Crystals of three elements: calculated elastic constant C13 and volume per atom

This table gives the elastic constant C13 and volume per atom for 10 crystals of three elements. The values come from calculations with HSEsol, done in the unnamed plane-wave code.

\begin{tabular}{lrrr}
\hline
crystal & structure & C13 (GPa) & volume per atom (Å³) \\
\hline
CuPd2Sn & P4/mmm & 146.1 & 14.9 \\
ZrTaC2 & P-3m1 & 169.1 & 11.7 \\
NiPd2Sn & P4/mmm & 148.8 & 14.4 \\
SrNiCl6 & R-3m & 18.1 & 24.2 \\
Ti3Co2Cu & P4/mmm & 173.2 & 12.9 \\
HfZn3Al3 & R-3m & 38.4 & 17.8 \\
HfZn3Ga3 & R-3m & 35.5 & 17.6 \\
SrNiF6 & R-3m & 40.7 & 11.8 \\
SrNiBr6 & R-3m & 13.8 & 29.5 \\
ZrNbC2 & P-3m1 & 164.4 & 11.7 \\
\hline
\end{tabular}

At the top of the range in elastic constant C13 stands Ti3Co2Cu, with 173.2 GPa. At the bottom stands SrNiBr6, with 13.8 GPa. The elastic constant C13 and the volume per atom tend to move in opposite directions. Where the elastic constant C13 is higher, the volume per atom is mostly smaller. The tendency fails for NiPd2Sn and SrNiF6. Of the two, NiPd2Sn has the higher elastic constant C13, with 148.8 GPa against 40.7 GPa. But the volume per atom of NiPd2Sn is larger: 14.4 Å³ against 11.8 Å³. The mean elastic constant C13 is 24.2 GPa for the 3 crystals that contain strontium. It is 125.1 GPa for the remaining crystals.